In this example we computed the Debye temperature, Poisson's ratio, shear modulus and entropy at 298 K of 11 crystals of space group I-4. Every calculation used PET-OMAD-S and was run in UPET.

| crystal | elastic Debye temperature (K) | Poisson's ratio | shear modulus (GPa) | entropy at 298 K (J/(K·mol of atoms)) |
|---|---|---|---|---|
| ZnIn2Te4 | 172 | 0.27 | 16 | 45.4 |
| AlGaAg2Te4 | 184 | 0.34 | 17 | 43.2 |
| GaInCu2Te4 | 201 | 0.32 | 20 | 42.5 |
| AlInCu2Te4 | 207 | 0.33 | 20 | 41.0 |
| Sc2CdSe4 | 147 | 0.34 | 8 | 40.8 |
| Li2AlGaTe4 | 169 | 0.33 | 11 | 37.2 |
| In2CdS4 | 219 | 0.26 | 17 | 34.5 |
| Ba2WMoO8 | 271 | 0.32 | 25 | 26.0 |
| Sr2WMoO8 | 325 | 0.30 | 32 | 23.5 |
| Ca2WMoO8 | 358 | 0.32 | 33 | 21.3 |
| Zr2SiGeO8 | 624 | 0.32 | 92 | 14.9 |

As a rule, a higher shear modulus went along with a higher Debye temperature in this table. The rule was a tendency, and it had exceptions. The trend did not hold for every pair. GaInCu2Te4 had the higher shear modulus (20 GPa against 17 GPa), yet its Debye temperature (201 K) was lower than that of In2CdS4 (219 K). In the series Ca2WMoO8 358 K, Sr2WMoO8 325 K, Ba2WMoO8 271 K, only one element changed, each time to the next one down the same group. Each step lowered the Debye temperature. The 4 crystals that contain oxygen had a mean Debye temperature of 394 K. For the other crystals the mean was 186 K.